We have now calculated the volume per atom and lattice parameter c for 6 crystals of the WC type, using r2SCAN+rVV10 in VASP, and the results are collected in the table.

| crystal | volume per atom (Å³) | c (Å) |
|---|---|---|
| TiNb | 17.73 | 4.849 |
| CdS | 20.69 | 3.432 |
| TiS | 14.76 | 3.211 |
| MoP | 14.35 | 3.180 |
| MoN | 10.07 | 2.842 |
| BP | 10.33 | 2.611 |

None of the other crystals reaches the volume per atom of CdS, which is 20.69 Å³, and none goes below that of MoN, which is 10.07 Å³. As a rough rule here, the larger the lattice parameter c, the larger the volume per atom. Compare TiNb with CdS. The lattice parameter c is larger for TiNb (4.849 Å against 3.432 Å), but the volume per atom of TiNb is smaller (17.73 Å³ against 20.69 Å³).